### The work function, mean nearest-neighbour distance and surface energy of films with (100) faces from calculation

For each of 12 films with (100) faces, we calculated the work function, mean nearest-neighbour distance and surface energy with PBEsol, using VASP 6.6.1, and the results are collected in the table below.

\begin{tabular}{lrrrrr}
\hline
crystal & crystal structure & film & work function (eV) & mean nearest-neighbour distance (Å) & surface energy (J/m²) \\
\hline
BaSrBi(100) & Imm2 & 7.7 Å & 2.53 & 3.4643 & 0.5 \\
ZrTi5N6(100) & C2/m & 19.2 Å & 3.05 & 2.0835 & 1.8 \\
Ti2N(100) & rutile & 9.8 Å & 3.36 & 2.0350 & 3.1 \\
NbMo(100) & Cmmm & 8.0 Å & 3.84 & 2.6573 & 3.3 \\
Ta5Nb(100) & P2/m & 8.5 Å & 3.90 & 2.6937 & 2.9 \\
NiPdSi2(100) & Pmn2\_1 & 6.8 Å & 4.73 & 2.2840 & 1.8 \\
SiC(100) & Pmma & 7.5 Å & 4.73 & 1.7591 & 1.9 \\
TaNbN2(100) & Imm2 & 8.7 Å & 4.84 & 2.1072 & 3.6 \\
PtGe2(100) & Pnnm & 8.6 Å & 4.87 & 2.4587 & 1.7 \\
PdSi(100) & Pnma & 5.5 Å & 4.98 & 2.3934 & 1.8 \\
RuB2(100) & Pmmn & 5.7 Å & 5.15 & 1.8517 & 2.9 \\
VO2(100) & rutile & 4.5 Å & 5.45 & 1.7897 & 0.8 \\
\hline
\end{tabular}

The surface energy ranges from 0.5 J/m² for BaSrBi(100) up to 3.6 J/m² for TaNbN2(100). The mean nearest-neighbour distance and the surface energy seem to vary independently in this set of crystals, with no clear pattern linking them. ZrTi5N6(100) and TaNbN2(100) have nearly the same mean nearest-neighbour distance, 2.0835 Å and 2.1072 Å, but clearly different values of surface energy: 1.8 J/m² and 3.6 J/m².